Density of states near the Fermi level, density and mean nearest-neighbour distance calculated for crystals that contain carbon

PBEsol calculations with VASP 6.6.1 were performed for 10 crystals that contain carbon, and the resulting density of states near the Fermi level, density and mean nearest-neighbour distance are given in the table. The values of the mean atomic mass are derived from the composition alone and are not results of the calculations.

```
crystal          mean atomic mass (u)  DOS within 0.2 eV of the Fermi level (states/eV per atom)  density (g/cm³)  mean nearest-neighbour distance (Å)
Ti5C2N3 (C2/m)                     31                                                       0.34              5.3                                 2.11
CaTaB4C4 (P4/m)                    31                                                       0.15              5.8                                 1.72
Si6PbC (P1)                        48                                                       0.20              4.3                                 2.16
Nb2CN (P3m1)                       53                                                       0.68              6.6                                 2.02
LaBC (I4mm)                        54                                                       0.57              5.0                                 1.81
Nb4C3 (R-3m)                       58                                                       0.39              7.9                                 2.18
Ti3Ta3C4 (P3m1)                    73                                                       0.63              9.7                                 2.12
W3Mo2C5 (P-6m2)                    80                                                       0.18             13.0                                 2.19
Sn6CO (P312)                       93                                                       0.49              7.2                                 2.43
WMoC (I-4m2)                       97                                                       0.41             13.3                                 2.07
```

Crystals with a higher mean atomic mass tend to show a higher density as well. One counterexample is found in LaBC, whose mean atomic mass is higher than that of CaTaB4C4 (54 u against 31 u) while its density is lower (5.0 g/cm³ against 5.8 g/cm³). More room per atom (17.9 Å³ against 9.0 Å³) explains why LaBC is less dense than CaTaB4C4, in spite of the heavier atoms of LaBC. Among the crystals listed, WMoC exhibits the highest density, at 13.3 g/cm³, while Si6PbC exhibits the lowest, at 4.3 g/cm³.